**Calculated minimum optical phonon frequency and effective electron mass for crystals that contain tellurium**

The table lists minimum optical phonon frequency and effective electron mass for 14 crystals that contain tellurium. All values were calculated with PBE in Quantum ESPRESSO.

```
crystal      structure  min. optical phonon at Γ (cm⁻¹)  electron mass (mₑ)
Zn2TeSe          P-4m2                            59.40               0.079
Ga2CdTe4           I-4                            49.28               0.111
TaCu3Te4         P-43m                            59.64               1.002
Zn2CdTeS2         Imm2                            45.03               0.101
Ba2TeO            R-3m                            17.38               0.426
ZnCdTe2          P-4m2                            42.51               0.064
BaSrTeO         P4/mmm                          -158.05               0.322
MgCd2Te2S         Imm2                            33.85               0.106
GaInHgTe4          I-4                            38.31               0.076
Zn2Cd2TeSe3       Pmm2                            37.96               0.059
Zn3Te2Se          Imm2                            53.70               0.080
K8Te3Se          Pm-3m                            56.94               0.309
Cu3TeS3Cl          R3m                            53.14               0.364
MgZn2TeS2         Imm2                            56.95               0.163
```

The minimum optical phonon frequency does not follow the effective electron mass in any clear way. TaCu3Te4 has the highest minimum optical phonon frequency in the table, 59.64 cm⁻¹. BaSrTeO has the lowest minimum optical phonon frequency, -158.05 cm⁻¹.

A minus sign on a frequency means the frequency is imaginary. The structure is then unstable in this form.